Here we consider 11 crystals of three elements and report their minimum optical phonon frequency and transverse speed of sound, which were calculated at the PBE+D3(BJ) level with CP2K.

| crystal | min. optical phonon at Γ (cm⁻¹) | transverse speed of sound (km/s) |
|---|---|---|
| GeSn2C (P-4m2) | 71 | 2.6 |
| In4SbP3 (P-43m) | 59 | 2.3 |
| GePb4C3 (P-43m) | 56 | 2.0 |
| AlInBi2 (P3m1) | 19 | 1.6 |
| AlInAs2 (P-4m2) | 70 | 2.6 |
| ZnSiN2 (P3m1) | 160 | 4.4 |
| CsRbI2 (P4/mmm) | 36 | 1.4 |
| Al4As3P (P-43m) | 97 | 3.6 |
| CdHgS2 (P-4m2) | 31 | 1.5 |
| LiAgS (half-Heusler) | 165 | 2.0 |
| ZnHgSe2 (P3m1) | 27 | 1.6 |

A higher transverse speed of sound generally goes along with a higher minimum optical phonon frequency in this set. Not every pair follows this pattern. Although GeSn2C has a higher transverse speed of sound than LiAgS, 2.6 km/s versus 2.0 km/s, its minimum optical phonon frequency of 71 cm⁻¹ is lower than that of LiAgS, which is 165 cm⁻¹. Of all entries, ZnSiN2 shows the highest transverse speed of sound and CsRbI2 the lowest.